For 9 crystals of space group P6_3/mmc, the table shows Debye temperature and volume per atom. These are results of r2SCAN calculations run in VASP.

<table>
<tr><th>crystal</th><th>elastic Debye temperature (K)</th><th>volume per atom (Å³)</th></tr>
<tr><td>Rh</td><td>469.8</td><td>13.8</td></tr>
<tr><td>BaAgBi</td><td>185.8</td><td>33.5</td></tr>
<tr><td>AlN</td><td>968.6</td><td>9.7</td></tr>
<tr><td>Al</td><td>500.2</td><td>15.9</td></tr>
<tr><td>TiAs</td><td>471.1</td><td>17.3</td></tr>
<tr><td>BaAuBi</td><td>168.2</td><td>33.1</td></tr>
<tr><td>ScN</td><td>636.8</td><td>13.5</td></tr>
<tr><td>Cu</td><td>359.9</td><td>11.5</td></tr>
<tr><td>SrGa2P2</td><td>411.4</td><td>22.4</td></tr>
</table>

Of the crystals listed, AlN has the highest Debye temperature (968.6 K). The lowest belongs to BaAuBi (168.2 K). On the whole, the Debye temperature is lower where the volume per atom is larger. Not every pair follows the tendency. Al has a larger volume per atom than Cu (15.9 Å³ and 11.5 Å³), but its Debye temperature is higher (500.2 K and 359.9 K).